The table below covers 8 crystals that contain oxygen. Its columns give the band gaps. None of these values was measured. They come from PW91 calculations in GPAW. Before these calculations, the structures had been relaxed with PBE. The mean atomic mass is not a calculated result. It follows from the formula.

```
crystal               mean atomic mass (u)  band gap (eV)
LiNbO3 (R-3c)                         29.6          2.269
Hf2NbO6 (P-3m1)                       60.7          0.000
TaWO4 (Cmmm)                          71.5          0.000
SrZrO3 (Imma)                         45.4          3.564
TiSiO4 (C222_1)                       23.3          3.807
SnO2 (P3_121)                         50.2          1.897
BaSr2MgGe2O8 (P-3m1)                  43.6          3.762
InCuO2 (R-3m)                         52.6          0.260
```

In most cases a higher mean atomic mass goes with a smaller band gap. Compare SrZrO3 with LiNbO3. The mean atomic mass is 45.4 u for SrZrO3 and 29.6 u for LiNbO3. By the tendency, you would expect the opposite of what we find: the band gap of SrZrO3 is larger, 3.564 eV against 2.269 eV.